For 14 germanium vacancies, the maximum shift of a host atom and outward shift of the neighbours were calculated with PBE, using CP2K 2026.2. The table collects the results.

| crystal | crystal structure | defect | max. shift of a host atom (Å) | mean outward shift of neighbours (Å) |
|---|---|---|---|---|
| Si3Ge4Sn | Pmm2 | Ge vacancy (next to 4 Si), cell of 31 atoms | 0.26 | -0.16 |
| Si3Ge13 | Cm | Ge vacancy (site 1 of 10), cell of 31 atoms | 0.30 | -0.18 |
| ZrHfGe2O8 | I-4m2 | Ge vacancy (site 2 of 2), cell of 35 atoms | 0.15 | 0.09 |
| Si7Ge8Sn | Pm | Ge vacancy (site 5 of 8), cell of 31 atoms | 2.19 | -0.63 |
| SiGe3 | P3m1 | Ge vacancy (site 6 of 6), cell of 31 atoms | 2.21 | -0.64 |
| Si4Ge3Sn | Pm | Ge vacancy (site 1 of 3), +0.75% biaxial strain in the (100) plane, cell of 31 atoms | 2.06 | -0.49 |
| Ge11Pb | P3m1 | Ge vacancy (site 3 of 11), cell of 47 atoms | 2.38 | -0.62 |
| Si7Ge | P-43m | Ge vacancy, cell of 31 atoms | 0.14 | -0.14 |
| Si7Ge5 | Cm | Ge vacancy (site 5 of 5), cell of 23 atoms | 0.58 | -0.15 |
| Si4Ge6SnPb | Pm | Ge vacancy (site 6 of 6), cell of 23 atoms | 0.60 | -0.29 |
| SiGe | R-3m | Ge vacancy, cell of 51 atoms | 0.34 | -0.28 |
| Si5Ge | I-4m2 | Ge vacancy, cell of 29 atoms | 0.48 | -0.39 |
| WSiGe | I4mm | Ge vacancy, cell of 26 atoms | 0.27 | -0.04 |
| Si3Ge5Sn2 | R3m | Ge vacancy (site 5 of 5), cell of 29 atoms | 2.29 | -0.54 |

The largest maximum shift of a host atom belongs to the Ge vacancy in Ge11Pb (2.38 Å), the smallest maximum shift of a host atom to the Ge vacancy in Si7Ge (0.14 Å). As a rule, though not without exceptions, a larger maximum shift of a host atom goes with a smaller outward shift of the neighbours in this table. The Ge vacancy in Ge11Pb and the Ge vacancy in SiGe3 go against the tendency. With 2.38 Å against 2.21 Å, the maximum shift of a host atom of the Ge vacancy in Ge11Pb is larger, while its outward shift of the neighbours, -0.62 Å, is larger than that of the Ge vacancy in SiGe3, -0.64 Å.